Table of mean nearest-neighbour distance and density of states near the Fermi level for crystals that contain tin

This entry records mean nearest-neighbour distance and density of states near the Fermi level of 9 crystals that contain tin. The values were calculated with PBEsol, using Quantum ESPRESSO. Unlike the other columns, the mean atomic mass followed directly from the formula.

```
crystal             mean nearest-neighbour distance (Å)  DOS within 0.2 eV of the Fermi level (states/eV per atom)  mean atomic mass (u)
V6GeSn (P-6m2)                                   2.5911                                                      1.241                 62.12
ZrNi2Sn (P6_3/mmc)                               2.5964                                                      0.686                 81.83
Ni2AuSn (F-43m)                                  2.6633                                                      0.593                108.27
ZrSiSnC (Pmn2_1)                                 2.2337                                                      0.561                 62.51
AgAuSn8 (C222)                                   2.8565                                                      0.461                125.45
IrSn2 (fluorite)                                 2.7456                                                      0.432                143.21
CuPdSn (I4/mmm)                                  2.6386                                                      0.357                 96.23
Ag2PdSnO4 (I-4m2)                                2.1196                                                      0.315                 63.11
Ge6SnC (P3m1)                                    2.2978                                                      0.064                 70.81
```

Where the mean nearest-neighbour distance was larger, the mean atomic mass was mostly higher too. The comparison of V6GeSn with Ag2PdSnO4 ran the other way. With 2.5911 Å against 2.1196 Å, V6GeSn had the larger mean nearest-neighbour distance, yet its mean atomic mass of 62.12 u was lower than the 63.11 u of Ag2PdSnO4. At the top of the range in mean nearest-neighbour distance stood AgAuSn8 with 2.8565 Å, and at the bottom Ag2PdSnO4 with 2.1196 Å.